### Table of maximum gap near the Fermi level, change in volume per atom and distance to the site's neighbours: point defects in crystals that contain nitrogen

This table holds the maximum gap near the Fermi level, change in volume per atom and distance to the site's neighbours of 10 point defects in crystals that contain nitrogen, calculated with PBE in Quantum ESPRESSO.

```
crystal   crystal structure                                             defect  max. gap near the Fermi level (eV)  change in volume (%)  mean distance to neighbours (Å)
Sc3AlN4               Pm-3m                          S-doped, cell of 32 atoms                                0.42                 3.489                             2.38
Sc2InN3               P-3m1                         Al-doped, cell of 36 atoms                                0.53                -1.945                             2.16
Sc3Al2N5               R-3m                                              20% O                                0.89                 0.597                             2.25
ScAlN2                 C2/m  11.1% Cd, +1% biaxial strain in the (11-20) plane                                0.97                 1.655                             2.28
Sc3GaN4                Pmm2                         Si-doped, cell of 32 atoms                                1.27                -0.488                             2.01
Al2GaN3              P6_3mc                                            16.7% C                                1.44                 1.938                             2.02
Si2GeN4                  Pm                                           8.33% Sb                                1.88                 3.107                             2.07
AlN             zinc blende                         Cd-doped, cell of 54 atoms                                2.80                 1.700                             2.17
BN                    I-4m2    12.5% Si, −2% biaxial strain in the (001) plane                                3.39                 4.522                             1.68
MgSiN2               Pna2_1                                              25% B                                3.71                -4.023                             1.61
```

Set side by side, the distances to the site's neighbours and changes in volume per atom of these crystals show no clear pattern. For Al-doped Sc2InN3 I get a distance to the site's neighbours of 2.16 Å and for Cd-doped AlN one of 2.17 Å, so nearly the same. Their changes in volume per atom, -1.945 % and 1.700 %, are clearly apart.